### Values of minimum direct gap and surface energy relative to the bulk and H2 in films that contain silicon

Here are 18 films that contain silicon with their minimum direct gap and surface energy relative to the bulk and H2. The values were calculated with PBEsol, using VASP.

| crystal | crystal structure | film | minimum direct gap (eV) | surface energy against bulk and H2 (J/m²) |
|---|---|---|---|---|
| Si5C(100) | I-4m2 | 3.6 Å, H-capped | 0.8 | -0.14 |
| SiC(110) | zinc blende | 7.7 Å, H-capped | 2.1 | -0.03 |
| Si5Sn(11-20) | P3m1 | 4.0 Å, H-capped | 2.0 | 0.15 |
| Si2Sn(11-20) | P3m1 | 6.2 Å, H-capped | 1.4 | 0.18 |
| Si5Ge(100) | Imm2 | 7.8 Å, H-capped | 1.1 | 0.20 |
| Si2Ge(11-20) | P3m1 | 7.8 Å, H-capped | 1.1 | 0.21 |
| Si2GeSn(11-20) | P3m1 | 4.1 Å, H-capped | 2.9 | 0.22 |
| Si3GeSn2(11-20) | P3m1 | 4.1 Å, H-capped | 1.9 | 0.24 |
| Si3Ge(010) | Pmc2_1 | 20.1 Å, H-capped | 0.4 | 0.24 |
| Si3Ge2Sn(100) | Imm2 | 4.0 Å, H-capped | 1.5 | 0.24 |
| SiGe2Sn3(11-20) | P3m1 | 6.4 Å, H-capped | 1.3 | 0.25 |
| SiGe2(11-20) | P3m1 | 7.9 Å, H-capped | 1.1 | 0.26 |
| Si2Ge3Sn(010) | Cm | 4.0 Å, H-capped | 1.9 | 0.27 |
| SiGe5(100) | Imm2 | 4.0 Å, H-capped | 2.0 | 0.29 |
| SiGe3(110) | C2/m | 3.8 Å, H-capped | 2.6 | 0.31 |
| SiGe3Sn2(11-20) | P3m1 | 4.2 Å, H-capped | 2.0 | 0.31 |
| SiSn(110) | zinc blende | 10.6 Å, H-capped | 1.0 | 0.32 |
| SiGe4Sn(010) | Imm2 | 8.2 Å, H-capped | 0.8 | 0.32 |

If you sort the crystals by surface energy relative to the bulk and H2, the minimum direct gap jumps around without any clear trend. Among the 13 crystals that contain germanium, the surface energy relative to the bulk and H2 averages 0.26 J/m², while the other crystals average 0.10 J/m².